## Point defects in crystals that contain germanium: density of states near the Fermi level and change in volume per atom

The table lists density of states near the Fermi level and change in volume per atom for 9 point defects in crystals that contain germanium. All values were calculated with LDA in CP2K.

| crystal | crystal structure | defect | DOS within 0.4 eV of the Fermi level (states/eV per atom) | change in volume (%) |
|---|---|---|---|---|
| Si3Ge3Sn2 | R3m | 8.33% Ga | 0.096 | -0.1 |
| Si2GeSn | P3m1 | 5.56% In | 0.114 | 1.2 |
| SiGeSn2 | P3m1 | Ga-doped, cell of 32 atoms | 0.129 | 0.2 |
| Si2Ge3Sn | P3m1 | In-doped, cell of 24 atoms | 0.131 | 2.2 |
| GeSn | Pm | 25% P | 0.190 | -1.8 |
| ZrGeSeS3 | P3m1 | 16.7% P | 0.281 | -2.1 |
| Ge2Sn3 | Cm | 8.33% Si | 0.416 | -0.5 |
| GeSb2Te4 | R-3m | Bi-doped, cell of 28 atoms | 0.420 | 0.7 |
| Ti4Si7Ge | C2 | 14.3% Al | 0.427 | 1.8 |

No clear trend links change in volume per atom to density of states near the Fermi level in this set.